Calculated formation energy, minimum direct gap and mean nearest-neighbour distance of crystals of 5 elements

For 13 crystals of 5 elements, the formation energy, minimum direct gap and mean nearest-neighbour distance were obtained from PBE calculations carried out with VASP 6.6.1, and the results are collected in the following table. The mean atomic mass is obtained from the formula, not from the computational results.

```
crystal	formation energy (eV/atom)	mean atomic mass (u)	minimum direct gap (eV)	mean nearest-neighbour distance (Å)
BaSrZrSnO6 (I-4)	-2.7752	53.1	3.758	2.222
NaLaTi4Pb2O12 (P-42m)	-2.6729	48.0	1.815	2.099
Al3BSbAs2P (Amm2)	-0.2331	49.3	0.913	2.277
MgZnSiSnO6 (R3)	-2.0835	33.2	2.701	1.894
Li3ScMo2As2O14 (P-1)	-2.0145	28.7	2.902	1.803
NaLaMgMoO6 (F-43m)	-2.5119	37.8	1.947	2.099
CuAg2TeS3Cl (Cm)	-0.1900	67.3	1.028	2.388
Mg4Hf2SiSnN8 (P1)	-1.0282	44.6	2.656	1.976
Li2MgPbP2O8 (P-3)	-2.3368	31.1	4.875	1.742
LaYAlGaO6 (R3)	-2.9758	42.1	4.559	2.011
BaHfTiSnO6 (F-43m)	-2.7774	57.8	2.470	2.178
K2ZrAlBO6 (R3m)	-2.5828	27.6	3.465	1.829
CaTiSnPbO6 (I-4)	-2.2452	51.0	2.478	2.104
```

As a rule, those crystals whose minimum direct gap is larger have a mean nearest-neighbour distance that is smaller. Not every crystal fits. BaSrZrSnO6 has a larger minimum direct gap than Mg4Hf2SiSnN8 (3.758 eV against 2.656 eV), but a larger mean nearest-neighbour distance (2.222 Å against 1.976 Å).